Gap between filled and empty levels and defect formation energy of point defects in crystals that contain aluminium

For 11 point defects in crystals that contain aluminium, the gap between filled and empty levels and defect formation energy given below were obtained from PBEsol calculations performed in GPAW 26.7.0.

| crystal | crystal structure | defect | gap between filled and empty levels (eV) | defect formation energy (eV) |
|---|---|---|---|---|
| Al3SbAsP | Cm | P-on-Sb antisite, cell of 36 atoms | 0.90 | -0.798 |
| Al7Sb3As4 | R3m | As-on-Sb antisite (site 3 of 3), cell of 42 atoms | 0.56 | -0.719 |
| Al3InAs3P | Pm | Al-on-In antisite, cell of 32 atoms | 1.43 | -0.634 |
| AlGaIn2As4 | R3m | Al-on-In antisite (site 1 of 2), cell of 32 atoms | 0.07 | -0.515 |
| Al3Ga2As5 | R3m | Al-on-Ga antisite (site 1 of 2), cell of 30 atoms | 1.08 | -0.250 |
| YAlO3 | R32 | H interstitial, cell of 41 atoms | 0.21 | 2.095 |
| AlGaTe2 | – | Ga-on-Te antisite (next to 3 Ga), sheet, cell of 36 atoms | 0.00 | 2.151 |
| Ga3AlAs4 | Amm2 | As-on-Al antisite, cell of 32 atoms | 0.00 | 2.297 |
| AlGaAg2Se4 | I-4 | Ag-on-Ga antisite, cell of 32 atoms | 0.00 | 2.370 |
| AlGa7As8 | Pm | As vacancy (site 5 of 6), cell of 31 atoms | 0.00 | 3.110 |
| AlSb | Cmc2_1 | Sb vacancy, +0.5% biaxial strain in the (11-20) plane, cell of 31 atoms | 0.00 | 3.288 |

Averaged over the 7 crystals that contain arsenic, the gap between filled and empty levels is 0.58 eV. For the remaining crystals, the mean is 0.05 eV. The data show a tendency for the gap between filled and empty levels to be smaller in crystals whose defect formation energy is higher. The Al-on-In antisite in Al3InAs3P and the P-on-Sb antisite in Al3SbAsP run counter to this trend. The defect formation energy is -0.634 eV for the Al-on-In antisite in Al3InAs3P and -0.798 eV for the P-on-Sb antisite in Al3SbAsP, whereas the gap between filled and empty levels is 1.43 eV and 0.90 eV, so that the gap between filled and empty levels of the Al-on-In antisite in Al3InAs3P is larger despite its higher defect formation energy.